Computed formation energy and lattice parameter a of crystals of space group Pm-3m that contain nitrogen

The following formation energy and lattice parameter a of 12 crystals of space group Pm-3m that contain nitrogen were calculated with SevenNet 0.13.0 at the SevenNet-l3i5 level.

```
crystal  formation energy (eV/atom)  a (Å)
LaHo3N4                     −1.6082   5.00
Ti3VN4                      −1.5469   4.23
Al3NiN                      −0.3058   3.90
Mn3GaN                      −0.3584   3.78
Sc3GaN4                     −1.4527   4.48
Co4N                         0.0257   3.73
HfNb3N4                     −1.1462   4.47
Hf3NbN4                     −1.5892   4.51
ScGa3N4                     −0.4757   4.36
TiGa3N4                     −0.3783   4.29
Ti3InN                      −0.9136   4.20
Ti3TlN                      −0.8062   4.21
```

Where the formation energy is higher, the lattice parameter a is mostly smaller. Compare TiGa3N4 with Ti3InN: the formation energy is −0.3783 eV/atom against −0.9136 eV/atom, while the lattice parameter a is 4.29 Å against 4.20 Å, so the lattice parameter a of TiGa3N4 is larger despite its higher formation energy. The lattice parameters a span 3.73 Å (Co4N) to 5.00 Å (LaHo3N4).